Using revPBE in GPAW, we calculated the ionisation energy and minimum direct gap of 10 films with (110) faces, which the table below summarizes. Structural relaxation had been carried out with PBEsol before the present calculations.

| crystal | crystal structure | film | ionisation energy (eV) | minimum direct gap (eV) |
|---|---|---|---|---|
| AgGaS2(110) | I-42d | 4.0 Å | 6.17 | 2.79 |
| NaCl(110) | rock salt | 15.8 Å | 6.15 | 4.55 |
| ZnSe(110) | – | 8 Å, Se at the surface | 5.59 | 2.05 |
| CsCl(110) | CsCl type | 8.6 Å | 5.28 | 4.34 |
| GaP(110) | zinc blende | 5.8 Å | 5.27 | 0.84 |
| ZrO2(110) | I4_1/amd | 4.2 Å | 5.14 | 2.56 |
| CdGeAs2(110) | – | 8 Å, As at the surface | 4.86 | 0.85 |
| PbSe(110) | rock salt | 8.6 Å | 4.35 | 1.14 |
| Cd2Ge2BiAs3(110) | – | 8 Å, Bi at the surface | 4.29 | 0.68 |
| CaYAsS(110) | P4/mmm | 11.4 Å | 3.86 | 0.34 |

NaCl(110) has the largest minimum direct gap in the table, and CaYAsS(110) has the smallest minimum direct gap. Where the minimum direct gap is larger, the ionisation energy is usually higher too. The trend does not hold for PbSe(110) and GaP(110). Although the minimum direct gap of PbSe(110) is larger (1.14 eV compared with 0.84 eV), its ionisation energy is lower, at 4.35 eV against 5.27 eV. The 3 crystals that contain arsenic have a mean minimum direct gap of 0.62 eV, compared with 2.61 eV for the others.